The table below lists the volume per atom, effective hole mass and formation energy of 14 crystals of three elements. All values were calculated with revTPSS in VASP.

| crystal | volume per atom (Å³) | hole mass (mₑ) | formation energy (eV/atom) |
|---|---|---|---|
| Ga4InAs5 (I-4) | 23.877 | 0.07 | -0.28 |
| SnPb4Te5 (I4/mmm) | 33.690 | 0.14 | -0.38 |
| Zn4Te3Se (P-43m) | 26.761 | 0.21 | -0.41 |
| Be4Te3Se (P-43m) | 21.141 | 0.30 | -0.45 |
| Sc2CdS4 (spinel) | 22.447 | 0.45 | -1.61 |
| Mg4Te3Se (P-43m) | 32.013 | 0.46 | -1.00 |
| Y2CdS4 (spinel) | 25.508 | 0.52 | -1.73 |
| VCu3S4 (P-43m) | 19.342 | 0.74 | -0.50 |
| Na3TaS4 (I-43m) | 22.751 | 0.85 | -1.13 |
| Si3GeO8 (C2/m) | 8.338 | 1.24 | -2.47 |
| TiSi3O8 (C2/m) | 8.564 | 1.42 | -2.75 |
| FeSbO3 (R3m) | 12.944 | 1.44 | -1.25 |
| LiNbO3 (R-3) | 11.377 | 1.72 | -2.40 |
| Ti2GeO6 (C222) | 19.068 | 2.32 | -2.49 |

The formation energy spans a range from -2.75 eV/atom for TiSi3O8 up to -0.28 eV/atom for Ga4InAs5. These are the lowest and highest values in the table. There is a tendency in the table: where the formation energy is higher, the effective hole mass is usually smaller. It is a tendency, not a strict law, so some crystals may not follow it.

We can see an exception when we compare VCu3S4 with Sc2CdS4. VCu3S4 has the higher formation energy (-0.50 eV/atom against -1.61 eV/atom), and yet its effective hole mass of 0.74 mₑ is larger than the 0.45 mₑ of Sc2CdS4. Let us look at one more case that does not follow the pattern. For Na3TaS4 the formation energy is -1.13 eV/atom and for Y2CdS4 it is -1.73 eV/atom, so Na3TaS4 has the higher formation energy. Even so, its effective hole mass of 0.85 mₑ is larger than the value of 0.52 mₑ for Y2CdS4.